The mean nearest-neighbour distance and formation energy listed here for 16 crystals that contain copper are calculated values (PBE, the unnamed code). These results say nothing about whether every crystal listed can be made. Some have only been proposed on paper.

```
crystal              mean nearest-neighbour distance (Å)  formation energy (eV/atom)
Cu2O (Cmcm)                                       1.8761                      −0.299
ZnCdCu2F8 (Cccm)                                  1.9802                      −1.827
Cu2Ag2SO (Cmm2)                                   1.9873                      −0.190
Mg3CdCu4O8 (Amm2)                                 1.9973                      −1.328
ZnCuO2 (C2/m)                                     2.1317                      −0.797
Mg2CuGeO4 (R3m)                                   2.1378                      −1.540
LiZr4CuS8 (F-43m)                                 2.4096                      −1.466
CuAgAs2Se2 (Pmn2_1)                               2.4477                      −0.093
ZnNiCu2 (P4/mmm)                                  2.5466                      −0.121
CuPdGe4 (R-3m)                                    2.5706                      −0.050
AlCu3 (Pmmn)                                      2.5825                      −0.194
Ni5CuSn6 (P-3m1)                                  2.5842                      −0.208
AlCu6Sn (Pmm2)                                    2.5989                      −0.078
Cu5Pt2 (R-3m)                                     2.6002                      −0.073
CoCu5Sn2 (Pmm2)                                   2.6062                       0.062
In3Cu2Au4Pd3 (P3m1)                               2.6068                       0.006
```

On the whole, the mean nearest-neighbour distance is larger for crystals whose formation energy is higher. An exception: Cu2O has a higher formation energy than Mg2CuGeO4 (−0.299 eV/atom against −1.540 eV/atom), yet its mean nearest-neighbour distance is smaller (1.8761 Å against 2.1378 Å). A further exception is Cu2Ag2SO compared with LiZr4CuS8. The formation energy of Cu2Ag2SO (−0.190 eV/atom) is higher than that of LiZr4CuS8 (−1.466 eV/atom), but its mean nearest-neighbour distance (1.9873 Å) is smaller than that of LiZr4CuS8 (2.4096 Å). The mean nearest-neighbour distance is largest for In3Cu2Au4Pd3 (2.6068 Å) and smallest for Cu2O (1.8761 Å).